# Crystals that contain silver: calculated band gap and transverse speed of sound

Listed below are 8 crystals that contain silver, each with its band gap and transverse speed of sound as calculated with PBEsol in CP2K 2026.2. Band gaps from PBEsol usually come out smaller than measured values.

| crystal | structure | band gap (eV) | transverse speed of sound (km/s) |
|---|---|---|---|
| Rb3AgCl4 | Pm-3m | 1.78 | 1.7 |
| SrAg2S2 | I4_1/amd | 1.93 | 1.8 |
| Ag3Pb | Cu3Au type | 0.00 | 1.3 |
| AlGaAg2Te4 | I-4 | 0.53 | 1.8 |
| AlCd2AgSe4 | I-42m | 0.59 | 1.8 |
| AlAgTe2 | P3m1 | 0.00 | 1.6 |
| AgPN2 | I-42d | 1.94 | 3.6 |
| AgPb3 | Cu3Au type | 0.00 | 1.0 |

Between AgPb3 and AgPN2 lies the full spread in transverse speed of sound, from 1.0 km/s to 3.6 km/s. Where the band gap is larger, the transverse speed of sound is usually higher too. Against this tendency, Rb3AgCl4 has a larger band gap than AlGaAg2Te4 (1.78 eV against 0.53 eV) but a lower transverse speed of sound (1.7 km/s against 1.8 km/s). For SrAg2S2 and AgPN2, the band gap is close (1.93 eV and 1.94 eV), whereas the transverse speed of sound is not (1.8 km/s and 3.6 km/s).